For 6 crystals of space group I4/mmm, the mean nearest-neighbour distance and formation energy given below were obtained from r2SCAN calculations performed with VASP 6.6.1.

```
crystal,mean nearest-neighbour distance (Å),formation energy (eV/atom)
YSc2AlN4,2.1451,-1.7964
In2Pb3O6,2.1912,-1.3153
LuAl8Cu4,2.6069,-0.3234
Ta3NbRu4,2.7128,-0.3406
Pb4CCl4,2.8264,-0.3734
Cs2SnPbBr4Cl2,3.0938,-1.5823
```

The mean nearest-neighbour distance ranges from 2.1451 Å for YSc2AlN4 to 3.0938 Å for Cs2SnPbBr4Cl2. We find no systematic dependence of the mean nearest-neighbour distance on the formation energy among these crystals.